Listed below are 8 crystals that contain iron together with their net spin moment per atom and degree of spin polarisation near the Fermi level. These values were obtained from LDA calculations in SIESTA. The crystal structures used here had previously been relaxed with PBE. The mean atomic mass listed in the table is obtained from the formula and not from the calculations.

```
crystal            mean atomic mass (u)  net moment per atom (μB)  degree of spin polarisation (%)
Fe2Co2Au3 (I4mm)                    117                     1.297                             69.7
FeAgSnSb (Pmn2_1)                   101                     0.510                             42.8
Fe2Ni3 (Immm)                        58                     1.412                             61.1
MnFeNi2 (I-4m2)                      57                     1.793                             26.3
Ba2FeMoO6 (Fm-3m)                    52                     0.400                            100.0
BaYFeCuO5 (P4mm)                     47                     0.497                              7.3
Y2AlFeO6 (Fm-3m)                     36                     0.100                            100.0
MgFeO3 (R-3)                         26                     0.400                            100.0
```

The data indicate that net spin moment per atom and mean atomic mass tend to increase together. A larger net spin moment per atom is mostly accompanied by a higher mean atomic mass. This does not hold for MnFeNi2 and Fe2Co2Au3. The net spin moment per atom is 1.793 μB for MnFeNi2 and 1.297 μB for Fe2Co2Au3, whereas the mean atomic mass is 57 u for MnFeNi2 and 117 u for Fe2Co2Au3, so that the mean atomic mass of MnFeNi2 is lower. Separating the 4 crystals that contain oxygen from the rest gives mean net spin moments per atom of 0.349 μB and 1.253 μB, respectively.